Crystals of space group Imma that contain gallium compared by lattice parameter c, band gap, mean nearest-neighbour distance and lattice parameter b

For 7 crystals of space group Imma that contain gallium the table gives lattice parameter c, band gap, mean nearest-neighbour distance and lattice parameter b, each value calculated at the r2SCAN level with the unnamed code.

| crystal | c (Å) | band gap (eV) | mean nearest-neighbour distance (Å) | b (Å) |
|---|---|---|---|---|
| ScAlGa | 7.46 | 0.000 | 2.787 | 5.3249 |
| ZnAlGaO4 | 8.22 | 3.926 | 1.932 | 5.8349 |
| MgAlGaO4 | 8.23 | 4.787 | 1.936 | 5.8411 |
| MgGa2O4 | 8.24 | 3.446 | 1.907 | 5.8980 |
| InGaZnO4 | 8.64 | 2.292 | 2.019 | 6.1848 |
| MgGaInO4 | 8.66 | 2.927 | 2.021 | 6.1947 |
| GaInCdO4 | 8.93 | 1.714 | 2.055 | 6.4131 |

Here the order by lattice parameter b and the order by lattice parameter c match crystal for crystal. Of the crystals here, 3 contain indium. Their mean lattice parameter c is 8.74 Å, against 8.04 Å for the others.